We calculate the maximum atomic spin moment and density of states near the Fermi level of 15 crystals that contain oxygen with AM05, running VASP, and collect the results in this table. The crystal structures come from an earlier relaxation with PBE.

\begin{tabular}{lrr}
\hline
crystal & max. spin moment of an atom (μB) & DOS within 0.2 eV of the Fermi level (states/eV per atom) \\
\hline
CoNi3O4 (Cmmm) & 2.459 & 1.42 \\
TiRuO4 (Cmmm) & 0.795 & 0.61 \\
NiBiSO2 (P4mm) & 0.000 & 0.69 \\
HfTi2PbO6 (R32) & 0.551 & 0.50 \\
Mg2CoGeO4 (R3m) & 2.498 & 0.47 \\
SrRuO3 (I4/mcm) & 1.148 & 0.59 \\
CaCoSO (Cmcm) & 2.024 & 0.71 \\
TiVO4 (Imm2) & 0.938 & 0.52 \\
TiTaO4 (Cmmm) & 0.488 & 0.54 \\
MnCoO2 (I4\_1/amd) & 3.982 & 1.13 \\
MnNiO2 (I4\_1/amd) & 4.127 & 0.67 \\
CaNbFePbO6 (F-43m) & 3.886 & 0.20 \\
NbRuO4 (I-4m2) & 0.462 & 0.66 \\
ZnCuO2 (Pmc2\_1) & 0.542 & 0.77 \\
Cr2AuRuO4 (C2/m) & 2.761 & 0.79 \\
\hline
\end{tabular}

The table's highest density of states near the Fermi level belongs to CoNi3O4 (1.42 states/eV per atom), its lowest to CaNbFePbO6 (0.20 states/eV per atom). The density of states near the Fermi level varies without any clear dependence on the maximum atomic spin moment.